# Calculated values of density of states near the Fermi level and formation energy across crystals of space group Immm

Below we give the density of states near the Fermi level and formation energy for 9 crystals of space group Immm, as calculated with LDA in GPAW. The mean atomic mass column reflects the composition only and is not a result of the calculations.

\begin{tabular}{lrrr}
\hline
crystal & DOS within 0.2 eV of the Fermi level (states/eV per atom) & formation energy (eV/atom) & mean atomic mass (u) \\
\hline
HfTa2C3 & 0.3 & -0.830 & 96.07 \\
TiNb2C3 & 0.3 & -0.779 & 44.95 \\
GaSb & 0.4 & 0.009 & 95.74 \\
Ta2VC3 & 0.4 & -0.598 & 74.81 \\
VPt2 & 0.7 & -0.567 & 147.03 \\
VPd2 & 0.8 & -0.316 & 87.93 \\
VNi2 & 0.8 & -0.286 & 56.11 \\
Co4Cu & 1.0 & 0.084 & 59.86 \\
Co3Cu2 & 1.0 & 0.150 & 60.78 \\
\hline
\end{tabular}

A higher density of states near the Fermi level mostly goes with a higher formation energy in this set. The trend does not hold for VPd2 and GaSb. Although the density of states near the Fermi level of VPd2 is higher (0.8 states/eV per atom against 0.4 states/eV per atom), its formation energy is lower (−0.316 eV/atom against 0.009 eV/atom). For the 3 entries that contain carbon, the average formation energy comes to −0.736 eV/atom, while the remaining entries average −0.154 eV/atom. With 0.150 eV/atom, Co3Cu2 reaches the highest formation energy of the set. HfTa2C3 marks the other end with −0.830 eV/atom.